Overview of crystals of space group P3m1 that contain phosphorus with calculated elastic constant C13 and longitudinal speed of sound

We calculate the elastic constant C13 and longitudinal speed of sound of 11 crystals of space group P3m1 that contain phosphorus with PET-OMAD-S, using UPET 0.3.1, and collect the values in the table below.

```
crystal     C13 (GPa)  longitudinal speed of sound (km/s)
In6Sb2AsP3         33                               3.948
Al3Ga3Sb5P         29                               4.341
Al3In3As5P         35                               4.670
Ga6Sb2AsP3         34                               4.711
Al3Sb2P            33                               5.094
Al3SbAsP           35                               5.476
AlInP2             41                               5.664
Al6Sb2AsP3         39                               5.702
Al6As5P            37                               5.843
Al2InP3            43                               6.152
GaB2PN2            94                               9.036
```

In general, the elastic constant C13 rises with the longitudinal speed of sound, although not in every case. Al3Sb2P departs from this tendency: its longitudinal speed of sound is higher than that of Al3In3As5P (5.094 km/s against 4.670 km/s), yet its elastic constant C13 is lower (33 GPa against 35 GPa). The comparison of Al6As5P with AlInP2 gives another counterexample. Although Al6As5P has the higher longitudinal speed of sound of the two (5.843 km/s against 5.664 km/s), its elastic constant C13 is lower than that of AlInP2, at 37 GPa against 41 GPa. The longitudinal speed of sound ranges from 3.948 km/s for In6Sb2AsP3 to 9.036 km/s for GaB2PN2.